Table of crystals of space group P-3m1 that contain tungsten with density, formation energy and volume per atom

The following table holds calculated density, formation energy and volume per atom for 9 crystals of space group P-3m1 that contain tungsten. SevenNet 0.13.0 was used with SevenNet-0 for all of them.

| crystal | density (g/cm³) | formation energy (eV/atom) | volume per atom (Å³) |
|---|---|---|---|
| Co2NiW3 | 15.174 | 0.01 | 13.28 |
| WMo2 | 12.954 | -0.02 | 16.05 |
| Ta2W | 17.218 | -0.14 | 17.54 |
| WMo2N3 | 11.278 | -0.40 | 10.25 |
| CrWN2 | 11.666 | -0.43 | 9.39 |
| TaWN2 | 15.473 | -0.58 | 10.54 |
| ZrHfW2N4 | 13.307 | -0.85 | 10.82 |
| Ti2CrWN4 | 8.352 | -0.98 | 9.63 |
| TiWN2 | 10.810 | -1.00 | 9.97 |

- The highest formation energy in the table belongs to Co2NiW3, at 0.01 eV/atom. The lowest belongs to TiWN2, at -1.00 eV/atom.
- As a rule, a larger volume per atom goes with a higher formation energy in this table.
- Not every pair follows the trend. For Ta2W, the volume per atom is 17.54 Å³ and the formation energy is -0.14 eV/atom. For Co2NiW3, they are 13.28 Å³ and 0.01 eV/atom. So Ta2W has the larger volume per atom but the lower formation energy.
- Take the 6 crystals that contain nitrogen. Their formation energies average -0.71 eV/atom. The remaining crystals average -0.05 eV/atom.